### Calculated values of densities for crystals of space group P3m1

Calculations with MACE-MPA-0, performed in MACE, yield the densities of the 7 crystals of space group P3m1 listed below. No calculation enters the mean atomic mass, which is given by the formula of each crystal.

| crystal | mean atomic mass (u) | density (g/cm³) |
|---|---|---|
| Zr2Si3C5 | 33 | 4.215 |
| Si7Sn | 39 | 2.946 |
| Ga2In4Sb5N | 102 | 5.511 |
| Sc2AlN3 | 26 | 3.314 |
| Ta2GeSnC2 | 96 | 9.494 |
| Ge5Sn3 | 90 | 5.386 |
| Ag6TeSe5 | 97 | 5.991 |

A higher mean atomic mass goes, as a rule, with a higher density. Of Ga2In4Sb5N and Ta2GeSnC2, it is Ga2In4Sb5N that has the higher mean atomic mass (102 u, against 96 u for Ta2GeSnC2). Its density, however, is lower: 5.511 g/cm³ against 9.494 g/cm³. That Ga2In4Sb5N is less dense than Ta2GeSnC2, even with heavier atoms, is explained by the volumes per atom: 30.674 Å³ for Ga2In4Sb5N and 16.828 Å³ for Ta2GeSnC2.